Below are 11 crystals that contain phosphorus. For each, the table gives minimum direct gap and effective hole mass as calculated with MS2 in GPAW. The calculations use structures relaxed beforehand with PBEsol.

```
crystal        structure  minimum direct gap (eV)  hole mass (mₑ)
Al2B2PN3              Pm                     1.97           0.419
Al3AsP2             P3m1                     2.86           0.355
Al8As5P3              Pm                     1.72           0.340
Al2AsP               R3m                     2.60           0.325
Al3As2P             P3m1                     2.83           0.320
Al4SbAs2P             Pm                     1.33           0.319
Al8As7P             Pmm2                     1.78           0.294
GaB2P3             I-4m2                     0.98           0.289
Al3SbAsP            P3m1                     1.27           0.288
AlInAsP             Pmm2                     1.54           0.231
Al2GaInSbAsP2         Pm                     0.69           0.230
```

There is a tendency here. Crystals with a larger effective hole mass usually have a larger minimum direct gap. An example that breaks the trend is Al2B2PN3, whose effective hole mass of 0.419 mₑ is larger than the 0.320 mₑ of Al3As2P, but whose minimum direct gap of 1.97 eV is smaller than the 2.83 eV of Al3As2P. GaB2P3 and AlInAsP do not follow the trend either. The effective hole mass of GaB2P3 (0.289 mₑ) is larger than that of AlInAsP (0.231 mₑ), but the minimum direct gap of GaB2P3 (0.98 eV) is smaller than the minimum direct gap of AlInAsP (1.54 eV). For Al2AsP and Al4SbAs2P, the effective hole mass is close (0.325 mₑ, 0.319 mₑ). The minimum direct gap is 2.60 eV for Al2AsP and 1.33 eV for Al4SbAs2P. Al2B2PN3 has the largest effective hole mass in the table, 0.419 mₑ. Al2GaInSbAsP2 has the smallest effective hole mass, 0.230 mₑ.